Calculation results for crystals of space group R-3m that contain oxygen, density, mean nearest-neighbour distance and band gap

This table holds calculated density, mean nearest-neighbour distance and band gap for 7 crystals of space group R-3m that contain oxygen. The method was r2SCAN, run in VASP. The mean atomic mass is not a calculated result. It follows from the formula.

| crystal | mean atomic mass (u) | density (g/cm³) | mean nearest-neighbour distance (Å) | band gap (eV) |
|---|---|---|---|---|
| KInO2 | 46.5 | 4.555 | 2.2677 | 1.2 |
| Co4Cu3PtO8 | 46.8 | 7.837 | 1.8856 | 0.0 |
| Sc3Zn2InO8 | 36.3 | 4.955 | 2.0545 | 3.5 |
| BaNi4O8 | 38.5 | 4.700 | 1.9490 | 0.0 |
| BaMgC2O6 | 28.2 | 3.869 | 1.5286 | 4.7 |
| ZnGeO2 | 42.5 | 6.170 | 2.2291 | 0.7 |
| ScInGeO | 62.1 | 5.518 | 2.3388 | 0.0 |

Crystals with a higher mean atomic mass mostly have a smaller band gap. KInO2 is an exception. Its mean atomic mass is higher than that of BaNi4O8, 46.5 u against 38.5 u. Yet its band gap is larger, 1.2 eV against 0.0 eV.